**Calculated density and volume per atom of crystals of space group P-3m1**

18 crystals of space group P-3m1 listed. Their density and volume per atom were calculated with PBE, run in the unnamed code. Not computed: mean atomic mass. It is fixed by the formula.

| crystal | density (g/cm³) | mean atomic mass (u) | volume per atom (Å³) |
|---|---|---|---|
| Li3S2 | 1.78 | 16.99 | 15.88 |
| Mg2Si3N | 2.66 | 24.48 | 15.26 |
| Mg2Si3 | 2.20 | 26.57 | 20.04 |
| Rb2H3 | 2.28 | 34.79 | 25.30 |
| Al3Co2Ni | 6.01 | 42.92 | 11.87 |
| Y2SiF2 | 4.29 | 48.78 | 18.89 |
| Ge3P2 | 4.79 | 55.97 | 19.41 |
| K2PtO2 | 4.74 | 61.05 | 21.39 |
| RbNa3Te2 | 3.30 | 68.27 | 34.39 |
| Ge2BiP3 | 6.31 | 74.53 | 19.61 |
| TiMoSe4 | 5.48 | 76.62 | 23.20 |
| Ta2C3 | 12.94 | 79.59 | 10.21 |
| Si2Te4S | 5.34 | 85.52 | 26.57 |
| Ru3Mo2 | 11.26 | 99.02 | 14.61 |
| GeSn2 | 5.31 | 103.35 | 32.33 |
| Y2ScAu | 6.18 | 104.93 | 28.19 |
| Cd2Te3 | 6.78 | 121.52 | 29.76 |
| PtIr4 | 21.70 | 192.79 | 14.75 |

Density and mean atomic mass tend to rise together here. There are exceptions. Compare Ge2BiP3 and GeSn2. Ge2BiP3 has the higher density, 6.31 g/cm³ against 5.31 g/cm³. But its mean atomic mass is lower, 74.53 u against 103.35 u. The atoms of GeSn2 take up more room than those of Ge2BiP3: 32.33 Å³ against 19.61 Å³ per atom. That is why GeSn2 is less dense even with heavier atoms. Density is mean atomic mass over volume per atom. Largest value of density is for PtIr4 (21.70 g/cm³). Smallest is for Li3S2 (1.78 g/cm³).